## Fermi velocity and density of states near the Fermi level of elemental crystals

For 10 elemental crystals we have calculated the Fermi velocity and density of states near the Fermi level with BLYP, using SIESTA, and the results are collected in the following table.

```
crystal,structure,mean Fermi velocity (×10⁵ m/s),DOS within 0.2 eV of the Fermi level (states/eV per atom)
Ta,bcc,5.725,1.433
Ba,bcc,4.443,0.936
Li,fcc,7.904,0.492
Cu,fcc,11.452,0.294
Rh,fcc,5.366,1.539
Li,bcc,8.318,0.478
Ru,hcp,6.339,0.899
Fe,bcc,3.752,1.010
Fe,fcc,3.149,1.151
Na,bcc,11.602,0.424
```

Of all the crystals in the table, Na has the highest Fermi velocity, 11.602 ×10⁵ m/s, and Fe (fcc) the lowest, 3.149 ×10⁵ m/s. As a broad tendency, the crystals with the higher density of states near the Fermi level are those with the lower Fermi velocity, but the tendency admits exceptions. Compare Ta with Ba. The density of states near the Fermi level is 1.433 states/eV per atom for Ta and 0.936 states/eV per atom for Ba, so that of Ta is higher. Even so, the Fermi velocity of Ta, 5.725 ×10⁵ m/s, is higher than that of Ba, 4.443 ×10⁵ m/s.